# Computed shear modulus and maximum zone-centre phonon frequency without LO shift for a set of crystals of space group Fd-3m

The following table contains calculated values of shear modulus and maximum zone-centre phonon frequency without LO shift for 11 crystals of space group Fd-3m. The calculations were carried out in MACE with MACE-MPA-0.

| crystal | shear modulus (GPa) | max. phonon at Γ, no LO shift (cm⁻¹) |
|---|---|---|
| Lu2Si2O7 | 119.8 | 794 |
| Lu2Hf2O7 | 104.7 | 800 |
| Lu2Zr2O7 | 87.0 | 762 |
| Si2Bi2O7 | 86.3 | 676 |
| Sn2Sb2O7 | 73.6 | 693 |
| Sn2As2O7 | 72.9 | 732 |
| Hg2Ir2O7 | 66.3 | 607 |
| Cd2Bi2O7 | 52.7 | 664 |
| Co3Se4 | 37.3 | 251 |
| AuO2 | 31.1 | 489 |
| In3Te4 | 9.4 | 141 |

The lowest maximum zone-centre phonon frequency without LO shift in this set, 141 cm⁻¹, belongs to In3Te4, and the highest maximum zone-centre phonon frequency without LO shift, 800 cm⁻¹, belongs to Lu2Hf2O7. As a rule, crystals with a higher maximum zone-centre phonon frequency without LO shift are seen to have a higher shear modulus as well, although there are exceptions. An exception to this tendency is formed by Sn2As2O7 and Si2Bi2O7. The maximum zone-centre phonon frequency without LO shift of Sn2As2O7 is higher (732 cm⁻¹ against 676 cm⁻¹), yet its shear modulus (72.9 GPa) is lower than that of Si2Bi2O7 (86.3 GPa). A mean maximum zone-centre phonon frequency without LO shift of 785 cm⁻¹ is found for the 3 crystals that contain lutetium, and one of 532 cm⁻¹ for all the others.